## Computed ionisation energy, minimum direct gap and electron affinity for films that contain oxygen

The table lists the ionisation energy, minimum direct gap and electron affinity of 11 films that contain oxygen, calculated with PBEsol in VASP. Geometries were taken from a prior relaxation with r2SCAN.

| crystal | crystal structure | film | ionisation energy (eV) | minimum direct gap (eV) | electron affinity (eV) |
|---|---|---|---|---|---|
| Ca4P2O(100) | I4/mmm | 11.3 Å | 2.9 | 0.203 | 2.72 |
| HfGeO4(100) | Cmmm | 12.9 Å | 7.8 | 1.207 | 6.63 |
| Ag4WO4(001) | I4/mmm | 9.7 Å | 5.3 | 1.400 | 3.92 |
| HfSnO4(100) | Cmmm | 13.4 Å | 7.5 | 1.551 | 6.01 |
| Sr2MgWO6(100) | I4/m | 11.0 Å | 5.4 | 1.836 | 3.61 |
| MgO(110) | rock salt | 10.4 Å | 4.7 | 2.123 | 2.55 |
| SiGeO4(100) | Cmmm | 15.3 Å | 8.0 | 2.902 | 5.06 |
| PbSbAsO6(11-20) | P312 | 5.2 Å | 6.6 | 3.026 | 3.63 |
| LiTaO3(11-20) | R3c | 7.8 Å | 7.0 | 3.130 | 3.92 |
| Y2ScAlO6(11-20) | P-6m2 | 7.1 Å | 5.1 | 3.212 | 1.91 |
| BaZrO3(100) | I4/mcm | 11.9 Å | 6.0 | 3.553 | 2.47 |

Crystals with a larger electron affinity tend to have a higher ionisation energy as well. Ca4P2O(100) has a larger electron affinity than Y2ScAlO6(11-20), 2.72 eV against 1.91 eV, but a lower ionisation energy, 2.9 eV against 5.1 eV. This runs against the trend. Ag4WO4(001) versus BaZrO3(100) is a further counterexample: the electron affinity is larger for Ag4WO4(001) (3.92 eV against 2.47 eV), whereas the ionisation energy is lower for Ag4WO4(001) (5.3 eV against 6.0 eV). HfGeO4(100) has the largest electron affinity in the table (6.63 eV), and Y2ScAlO6(11-20) has the smallest electron affinity (1.91 eV).